Calculations with MACE-MPA-0+D3(BJ) in MACE give the Young's modulus and volume per atom of the 15 crystals that contain silicon listed in the table below. These calculations do not tell us whether every crystal listed can be made. Some of them have so far existed only on paper.

```
crystal              Young's modulus (GPa)  volume per atom (Å³)
Ba2SrSi6N2O12 (P3)                  108.05                 13.58
LaTaSi2O8 (I-4m2)                   194.79                 11.91
Si4GeSnO12 (C2)                      78.30                 13.54
Si3GeS8 (I-42m)                      38.30                 20.81
SiSeS (P3m1)                         56.61                 19.49
TiSiO4 (Pmmm)                       366.44                  9.21
HfSiC2 (P6_3mc)                      54.38                 13.16
SiSn3Se8 (P-3m1)                     42.11                 24.56
ZrSiN2O (Cc)                        101.88                 15.35
SiGe2Sn3N8 (Pm)                     115.74                 14.22
CoIrSi2 (P2_1)                      329.44                 11.79
HfSiGe2O8 (Cmmm)                    349.75                  9.77
Be2SiGeAs2P2 (P1)                   125.88                 17.78
BaSr2Si6N2O12 (P-3)                  94.69                 13.16
Hf2SiGeO8 (P-1)                     293.42                 10.40
```

A larger volume per atom mostly goes together with a lower Young's modulus in this table, although some crystals depart from this. Exceptions exist, and Be2SiGeAs2P2 and HfSiC2 provide one. Although Be2SiGeAs2P2 has the larger volume per atom of the two, 17.78 Å³ against 13.16 Å³, its Young's modulus of 125.88 GPa is higher than that of HfSiC2, 54.38 GPa. The same kind of exception appears when SiGe2Sn3N8 is set beside BaSr2Si6N2O12. Here SiGe2Sn3N8 has the larger volume per atom (14.22 Å³, compared with 13.16 Å³), and yet its Young's modulus is higher (115.74 GPa, compared with 94.69 GPa).